# Density of states near the Fermi level, surface energy and mean nearest-neighbour distance, films that contain thorium

Listed below are 13 films that contain thorium. Their density of states near the Fermi level, surface energy and mean nearest-neighbour distance were calculated in the unnamed plane-wave code with PBEsol.

```
crystal        crystal structure    film  DOS within 0.2 eV of the Fermi level (states/eV per atom)  surface energy (J/m²)  mean nearest-neighbour distance (Å)
ThGe2(110)              I4_1/amd   4.3 Å                                                      0.770                  1.105                                 2.71
Th2Ag(101)                I4/mcm  11.3 Å                                                      1.395                  1.383                                 3.04
Th2Cu(101)                I4/mcm   6.7 Å                                                      1.405                  1.423                                 2.85
ThCu2Ge2(100)             I4/mmm   4.1 Å                                                      0.645                  1.554                                 2.50
Th2SiGe(010)              Pmc2_1  11.7 Å                                                      0.906                  1.571                                 2.83
ThCoSi3(100)                I4mm   6.2 Å                                                      0.590                  1.597                                 2.39
ThGaRh(10-10)              P-62m  12.3 Å                                                      0.685                  1.639                                 2.71
ThNi(100)                   Pnma   6.9 Å                                                      0.949                  1.647                                 2.67
ThPt2Si2(100)             P4/nmm   4.3 Å                                                      0.675                  1.648                                 2.53
ThCu2Si2(100)             P4/nmm   6.1 Å                                                      0.679                  1.682                                 2.50
Th3Si2(101)               P4/mbm   3.6 Å                                                      1.410                  1.760                                 2.77
ThB6(311)                  Pm-3m   4.9 Å                                                      0.329                  2.464                                 1.82
ThReB4(010)                 Cmmm   9.5 Å                                                      0.450                  2.587                                 2.01
```

Crystals with a higher density of states near the Fermi level mostly have a larger mean nearest-neighbour distance. An exception is Th3Si2(101): its density of states near the Fermi level is higher than that of Th2Ag(101) (1.410 states/eV per atom against 1.395 states/eV per atom), yet its mean nearest-neighbour distance is smaller (2.77 Å against 3.04 Å). Th3Si2(101) tops the table in density of states near the Fermi level with 1.410 states/eV per atom, and ThB6(311) comes last with 0.329 states/eV per atom.